VASP 6.6.1 was used with HSE06 to calculate the minimum direct gap, electron affinity and ionisation energy of 10 films with (11-20) faces. The table gives the results. Relaxation of the structures was done first, with r2SCAN.

\begin{tabular}{lrrrrr}
\hline
crystal & crystal structure & film & minimum direct gap (eV) & electron affinity (eV) & ionisation energy (eV) \\
\hline
HgCdTe2(11-20) & P3m1 & 11.5 Å & 1.579 & 4.04 & 5.615 \\
CdHgSeS(11-20) & P3m1 & 6.4 Å & 2.346 & 3.97 & 6.321 \\
ZnMoN2(11-20) & P6\_3/mmc & 4.3 Å & 0.957 & 3.89 & 4.605 \\
Cd4Te2SeS(11-20) & R3m & 8.8 Å & 2.182 & 3.85 & 6.029 \\
TiO2(11-20) & P6\_222 & 9.5 Å & 4.522 & 3.74 & 8.258 \\
Si(11-20) & R-3 & 11.7 Å, H-capped & 1.155 & 3.68 & 4.831 \\
GaInAs2(11-20) & P3m1 & 4.1 Å & 2.445 & 3.42 & 5.846 \\
ZnHgTeSe(11-20) & P3m1 & 4.3 Å & 2.882 & 3.23 & 6.114 \\
Al2PN(11-20) & R3m & 3.5 Å & 3.822 & 2.84 & 6.463 \\
ScAl3N4(11-20) & P3m1 & 4.8 Å & 2.995 & 2.41 & 5.379 \\
\hline
\end{tabular}

The minimum direct gap tends to follow the ionisation energy. It is mostly larger where the ionisation energy is higher. CdHgSeS(11-20) is an exception. Its ionisation energy is higher than that of ScAl3N4(11-20), 6.321 eV against 5.379 eV. Yet its minimum direct gap is smaller, 2.346 eV against 2.995 eV.